For 9 point defects in crystals that contain iridium, the distance to the site's neighbours, substitution energy and change in volume per atom were calculated with MACE-MPA-0 using MACE 0.3.16, and the results are collected in the table below.

| crystal | crystal structure | defect | mean distance to neighbours (Å) | substitution energy (eV) | change in volume (%) |
|---|---|---|---|---|---|
| BaIr2P2 | I4/mmm | Rb-doped, cell of 25 atoms | 3.69 | 1.168 | 1.2 |
| BaIn9Ir2 | P6/mmm | Zn-doped, cell of 24 atoms | 3.06 | 0.284 | -1.0 |
| IrMo3 | Pm-3n | Au-doped, cell of 32 atoms | 2.80 | 1.292 | 0.8 |
| IrSn2 | fluorite | Co-doped, cell of 24 atoms | 2.70 | 0.704 | -1.4 |
| AlCu6Ir | P4/mmm | Ru-doped, cell of 32 atoms | 2.62 | 0.644 | -0.1 |
| Al3CoCuIr | P4mm | Ga-doped, cell of 24 atoms | 2.58 | 0.829 | 0.3 |
| Al4RhIr | P4/mmm | Mn-doped, cell of 24 atoms | 2.57 | 1.583 | -0.5 |
| ThIr3B2 | P6/mmm | Pd-doped, cell of 36 atoms | 2.29 | 0.638 | 0.2 |
| Ir3RuO8 | Cmmm | Ta-doped, cell of 24 atoms | 2.00 | -5.799 | 1.4 |

The largest change in volume per atom in the table belongs to Ta-doped Ir3RuO8, at 1.4 %, while the smallest is that of Co-doped IrSn2, at -1.4 %. For the crystals considered here, the change in volume per atom and the distance to the site's neighbours vary largely independently of each other. All defects are neutral, and their energies refer to the exchange of atoms with the pure elements.